The ionisation energy and electron affinity of 8 films that contain lead were calculated with r2SCAN+rVV10 by means of VASP 6.6.1. The values are reported in the table below. The geometries had been obtained in advance by relaxation with r2SCAN.

```
crystal         crystal structure    film  ionisation energy (eV)  electron affinity (eV)
PbO2(110)                  rutile  14.1 Å                    7.79                    7.65
Sn4PbSe5(100)              I4/mmm   4.2 Å                    4.92                    3.54
SnPb2Se3(100)                Immm   4.3 Å                    4.92                    3.30
PbSe(110)               rock salt   8.8 Å                    4.81                    3.45
MgPbS2(010)                  Pmmn  17.1 Å                    4.74                    3.00
CdPbSeS(11-20)               P3m1   8.1 Å                    5.61                    3.88
PbF2(001)                    Pnma  15.3 Å                    6.57                    1.74
PbTe(110)               rock salt   6.8 Å                    4.56                    4.48
```

The values of the electron affinity are scattered without apparent order when they are set against the ionisation energy. The ionisation energy ranges from 4.56 eV for PbTe(110) to 7.79 eV for PbO2(110).